### Data for nitrogen vacancies in crystals that contain nitrogen: outward shift of the neighbours and maximum shift of a host atom

Below are 18 nitrogen vacancies in crystals that contain nitrogen with their outward shift of the neighbours and maximum shift of a host atom. All values are calculated, with GFN1-xTB in tblite 0.8.0.

| crystal | crystal structure | defect | mean outward shift of neighbours (Å) | max. shift of a host atom (Å) |
|---|---|---|---|---|
| Ti4C3N | Pm-3m | N vacancy, cell of 31 atoms | 0.01 | 0.012 |
| Ti3CN2 | P-3m1 | N vacancy, cell of 23 atoms | -0.02 | 0.034 |
| Ti5C2N3 | C2/m | N vacancy (site 2 of 2), cell of 29 atoms | -0.02 | 0.042 |
| Ti4CN3 | P-3m1 | N vacancy (site 2 of 2), cell of 31 atoms | 0.00 | 0.046 |
| Ti2CN | Amm2 | N vacancy (site 3 of 3), cell of 23 atoms | -0.01 | 0.047 |
| V2N | P-31m | N vacancy (site 2 of 2), cell of 26 atoms | -0.05 | 0.060 |
| TiN | I4/mmm | N vacancy, +0.75% biaxial strain in the (001) plane, cell of 53 atoms | -0.08 | 0.088 |
| Ti3WN4 | P-3m1 | N vacancy (next to 6 Ti), cell of 31 atoms | -0.01 | 0.095 |
| Hf2Ti6CN7 | I4/mmm | N vacancy (site 1 of 3), cell of 31 atoms | -0.05 | 0.098 |
| HfTi4N5 | C2/m | N vacancy (next to 2 Hf and 4 Ti), cell of 29 atoms | -0.06 | 0.114 |
| HfTi3N4 | Cmmm | N vacancy (next to 1 Hf and 5 Ti), cell of 31 atoms | -0.06 | 0.128 |
| ZrTi7N4 | Amm2 | N vacancy (site 2 of 3), cell of 23 atoms | -0.03 | 0.128 |
| InN | I4/mmm | N vacancy, −2.4% biaxial strain in the (001) plane, cell of 31 atoms | 0.03 | 0.144 |
| Ti4MoN5 | C2/m | N vacancy (next to 2 Mo and 4 Ti), cell of 29 atoms | -0.11 | 0.188 |
| HfSi4GeN8 | Pm | N vacancy (site 8 of 8), cell of 41 atoms | -0.22 | 0.222 |
| YGa9In2N12 | P1 | N vacancy (site 12 of 12), cell of 23 atoms | -0.19 | 0.301 |
| B5As2N3 | R3m | N vacancy (site 3 of 3), cell of 39 atoms | -1.61 | 1.606 |
| B2PN | R3m | N vacancy, cell of 51 atoms | -0.42 | 1.694 |

Of the crystals listed, the N vacancy in B2PN has the largest maximum shift of a host atom (1.694 Å) and the N vacancy in Ti4C3N the smallest maximum shift of a host atom (0.012 Å). I find that a larger maximum shift of a host atom usually goes with a smaller outward shift of the neighbours here. The tendency does not hold for the N vacancy in InN and the N vacancy in V2N. The maximum shift of a host atom of the N vacancy in InN is larger (0.144 Å against 0.060 Å), but its outward shift of the neighbours (0.03 Å) is larger than that of the N vacancy in V2N (-0.05 Å). For the crystals that contain titanium, 12 in all, the maximum shift of a host atom averages 0.085 Å, while the others average 0.671 Å.